Computed values for films with (11-20) faces: ionisation energy, electron affinity and band gap

The table below gives the ionisation energy, electron affinity and band gap of 15 films with (11-20) faces, calculated with r2SCAN in VASP. The geometries were taken from an earlier relaxation with PBEsol.

| crystal | crystal structure | film | ionisation energy (eV) | electron affinity (eV) | band gap (eV) |
|---|---|---|---|---|---|
| Al3In2P5(11-20) | R3m | 6.0 Å | 5.73 | 4.9 | 0.82 |
| AgBr(11-20) | wurtzite | 13.1 Å | 6.42 | 4.5 | 1.93 |
| Al5SbAs4(11-20) | R3m | 8.2 Å | 5.41 | 4.2 | 1.18 |
| InAlN2(11-20) | – | 8 Å, In at the surface | 5.47 | 4.1 | 1.40 |
| Mg2SeS(11-20) | R-3m | 5.6 Å | 4.79 | 3.8 | 0.96 |
| Ga3AsP2(11-20) | P3m1 | 3.9 Å | 5.66 | 3.7 | 2.00 |
| GaIn4Sb3As2(11-20) | R3m | 4.4 Å | 5.11 | 3.7 | 1.45 |
| LiAlS2(11-20) | P3m1 | 11.3 Å | 6.34 | 3.5 | 2.87 |
| LiAgCl2(11-20) | R3m | 8.0 Å | 6.78 | 3.5 | 3.32 |
| AlWN2(11-20) | P3m1 | 5.9 Å | 3.88 | 3.4 | 0.45 |
| GeSn(11-20) | wurtzite | 6.5 Å, H-capped | 5.11 | 3.1 | 2.00 |
| CaAlAs(11-20) | P3m1 | 4.0 Å | 3.84 | 3.1 | 0.77 |
| NaSnN(11-20) | P6_3mc | 8.3 Å | 3.55 | 2.8 | 0.74 |
| NaBiS2(11-20) | R-3m | 4.0 Å | 5.05 | 2.4 | 2.66 |
| CsKZn2P2(11-20) | – | 8 Å, Cs at the surface | 3.11 | 1.5 | 1.64 |

On the whole, a higher ionisation energy goes with a larger electron affinity. LiAgCl2(11-20) is an exception: its ionisation energy is higher than that of Al5SbAs4(11-20) (6.78 eV against 5.41 eV), yet its electron affinity is smaller (3.5 eV against 4.2 eV).

Another exception is found for LiAlS2(11-20) and Mg2SeS(11-20). Of the two, LiAlS2(11-20) has the higher ionisation energy, at 6.34 eV against 4.79 eV, but its electron affinity (3.5 eV) is smaller than that of Mg2SeS(11-20) (3.8 eV). Averaged over the 3 crystals that contain indium, the electron affinity is 4.2 eV. For the others the mean is 3.3 eV. The largest electron affinity in the table belongs to Al3In2P5(11-20), at 4.9 eV, and the smallest to CsKZn2P2(11-20), at 1.5 eV.